The formation energy, bulk modulus and shear modulus of 9 crystals of three elements in this table come from MACE-MPA-0+D3(BJ) calculations in MACE.

```
crystal    structure  formation energy (eV/atom)  bulk modulus (GPa)  shear modulus (GPa)
Al3Ga5Se8       P3m1                     -0.6382                  37                20.75
TiPtS4          P2/m                     -0.8346                  40                20.87
CuSO3         P2_1/m                     -0.7425                  42                22.36
La4N2O3         Pnnm                     -2.6198                  90                28.73
ZrZnO3          C2/m                     -2.6902                 129                58.66
TaNb3Sb4        Fdd2                     -0.1273                 167                73.73
ScInN2          R-3m                     -0.9657                 182               108.16
YScN2             C2                     -1.9460                 195               148.99
SiGe5N8         R-3m                     -0.3107                 218               171.48
```

Between the formation energy and the bulk modulus of these crystals no clear connection appears. The formation energy is highest for TaNb3Sb4, at -0.1273 eV/atom, and lowest for ZrZnO3, at -2.6902 eV/atom.